Computed volume per atom and effective hole mass across crystals of space group P-1

Calculations with VASP 6.6.1 at the HSE06+D3 level have now been completed for 12 crystals of space group P-1, and the table gives their volume per atom and effective hole mass.

| crystal | volume per atom (Å³) | hole mass (mₑ) |
|---|---|---|
| H27SeC17 | 8.4 | 3.14 |
| TeH27C17 | 8.6 | 1.74 |
| H15C14SO | 9.5 | 2.63 |
| H4C8N | 10.5 | 3.24 |
| TeH5C5N3 | 12.6 | 1.86 |
| H3C4S2NO | 12.8 | 0.89 |
| PH2C8SF3 | 12.8 | 2.62 |
| PH2SeC8F3 | 13.2 | 2.41 |
| PTeH2C8F3 | 13.8 | 1.45 |
| HC4IN | 15.9 | 1.07 |
| Sb6Te3Se4S2 | 28.7 | 0.42 |
| Bi6Te3Se4S2 | 30.4 | 0.66 |

Looking across the table, effective hole mass tends to fall as volume per atom rises, although the trend is not strict. Against this trend, PH2C8SF3 has a larger volume per atom than TeH27C17 (12.8 Å³ and 8.6 Å³), but its effective hole mass of 2.62 mₑ is larger than the 1.74 mₑ of TeH27C17. The 4 crystals that contain selenium have a mean volume per atom of 20.2 Å³, and the others one of 12.1 Å³. For volume per atom, the range runs from 8.4 Å³ for H27SeC17 up to 30.4 Å³ for Bi6Te3Se4S2.